Here are 15 crystals that contain antimony. We calculated their maximum zone-centre phonon frequency without LO shift, elastic constant C12 and elastic constant C11 with PBE+D3(BJ), using VASP 6.6.1. The mean atomic mass isn't a calculated result. It follows straight from the formula.

| crystal | structure | mean atomic mass (u) | max. phonon at Γ, no LO shift (cm⁻¹) | C12 (GPa) | C11 (GPa) |
|---|---|---|---|---|---|
| Sb2Se | P4/nmm | 107.50 | 148.0 | 25.21 | 101 |
| BiSbI6 | P312 | 136.52 | 151.4 | 8.06 | 26 |
| SnBi2Sb2Te7 | P-3m1 | 139.45 | 164.1 | 18.20 | 80 |
| Sb2Te2Se | R3m | 115.54 | 178.6 | 22.89 | 85 |
| InSbSe3 | R3m | 94.70 | 204.5 | 35.52 | 84 |
| Sb2I3Cl3 | P31m | 91.32 | 210.6 | 9.69 | 29 |
| SbAsSe3 | R3m | 86.72 | 226.1 | 26.87 | 104 |
| InSbI3Cl3 | P3 | 90.45 | 234.9 | 10.13 | 31 |
| GaSbI3Cl3 | P3 | 84.82 | 263.0 | 10.06 | 30 |
| SbAsI3Cl3 | P3 | 85.47 | 272.3 | 1.23 | 18 |
| BiSbS3 | R3m | 85.38 | 274.5 | 27.49 | 98 |
| AlSb | wurtzite | 74.37 | 324.5 | 38.10 | 96 |
| Al3SbAs2 | I-4m2 | 58.76 | 370.3 | 26.96 | 121 |
| TlSbO2 | P4mm | 89.53 | 448.9 | 76.80 | 99 |
| InBSbN | P-6m2 | 65.35 | 774.8 | 126.77 | 273 |

Now compare the elastic constant C11 with the elastic constant C12. A higher elastic constant C11 mostly comes with a higher elastic constant C12. The trend isn't perfect. Compare Sb2Se with InSbSe3. Elastic constant C11: 101 GPa and 84 GPa. Elastic constant C12: 25.21 GPa and 35.52 GPa. So Sb2Se has the higher elastic constant C11, but its elastic constant C12 is lower. Put SbAsSe3 and AlSb side by side as well. Elastic constant C11: 104 GPa for SbAsSe3, 96 GPa for AlSb. So SbAsSe3 is the one with the higher elastic constant C11. Elastic constant C12: 26.87 GPa for SbAsSe3, 38.10 GPa for AlSb. Here the elastic constant C12 of SbAsSe3 is the lower one. There are 5 crystals here that contain iodine. On average their elastic constant C12 is 7.83 GPa, against 42.48 GPa for the remaining ones.

Calculations like these do not show if all these crystals can be made. Some of them exist only on paper.